## A comparison of mean nearest-neighbour distance, density and formation energy across crystals that contain aluminium

Using r2SCAN in the unnamed code, I worked out the mean nearest-neighbour distance, density and formation energy for 9 crystals that contain aluminium, and these calculated values make up the table below. Unlike the other columns, the mean atomic mass comes straight from the formula rather than from the calculations.

| crystal | mean nearest-neighbour distance (Å) | density (g/cm³) | mean atomic mass (u) | formation energy (eV/atom) |
|---|---|---|---|---|
| Al8AgAu4Pt3 (P1) | 2.53 | 10.6 | 106.1 | −0.61 |
| ZrTi3Al3Ga (Pm) | 2.80 | 4.8 | 48.2 | −0.46 |
| AlWCO (P3m1) | 1.91 | 8.5 | 59.7 | −0.78 |
| AlGa7Sb6N2 (R3m) | 2.39 | 5.4 | 79.6 | 0.03 |
| Al2GaP3 (Cmc2_1) | 2.37 | 2.9 | 36.1 | −0.67 |
| Al2CuMo2 (I4mm) | 2.65 | 7.1 | 61.9 | −0.05 |
| Al6GaP7 (Cm) | 2.37 | 2.6 | 32.0 | −0.72 |
| Al2Cu (P-3m1) | 2.55 | 4.6 | 39.2 | −0.10 |
| AlCuS2 (P6_3/mmc) | 2.20 | 3.5 | 38.7 | −0.86 |

The data suggest that the mean nearest-neighbour distance tends to increase with the formation energy, even if not every crystal follows this. AlGa7Sb6N2 and ZrTi3Al3Ga are a case where the tendency fails, since AlGa7Sb6N2 has the higher formation energy (0.03 eV/atom compared with −0.46 eV/atom) but a mean nearest-neighbour distance that is smaller (2.39 Å compared with 2.80 Å).